For 18 crystals that contain germanium, the table reports maximum zone-centre phonon frequency without LO shift and effective electron mass as obtained from calculations with r2SCAN. These calculations were carried out in the unnamed plane-wave code.

```
crystal              max. phonon at Γ, no LO shift (cm⁻¹)  electron mass (mₑ)
Ge3As4 (P31c)                                         274                0.34
GeO2 (P6_222)                                        1047                0.40
ZrGeO4 (P-4m2)                                        713                0.30
SiGeO4 (C222_1)                                      1120                0.51
Ge2SnN4 (R3m)                                         871                0.16
Li2GeO3 (Cmc2_1)                                      810                0.53
SiGe (P3m1)                                           415                0.28
HfGeS4 (I4_1/a)                                       407                0.26
TiMnRhGe (F-43m)                                      266                3.03
Si3Ge4Sn (P-4m2)                                      398                0.29
SiGe2SnO8 (Immm)                                      885                0.29
Si2GeSnO8 (C2)                                       1101                0.60
Hf4PdPt3Ge4 (P-43m)                                   212                0.83
SiGe (P2_1/m)                                         493                0.26
SiGe (R3m)                                            470                0.25
Si3Ge3N8 (R-3m)                                       906                0.33
SiGe5N8 (I-4)                                         887                0.26
Ti2SiGeO8 (I-4m2)                                     980                3.62
```

The table shows no clear relation between the maximum zone-centre phonon frequency without LO shift and the effective electron mass. Across the table, the effective electron mass is largest for Ti2SiGeO8 and smallest for Ge2SnN4. The two values are 3.62 mₑ and 0.16 mₑ.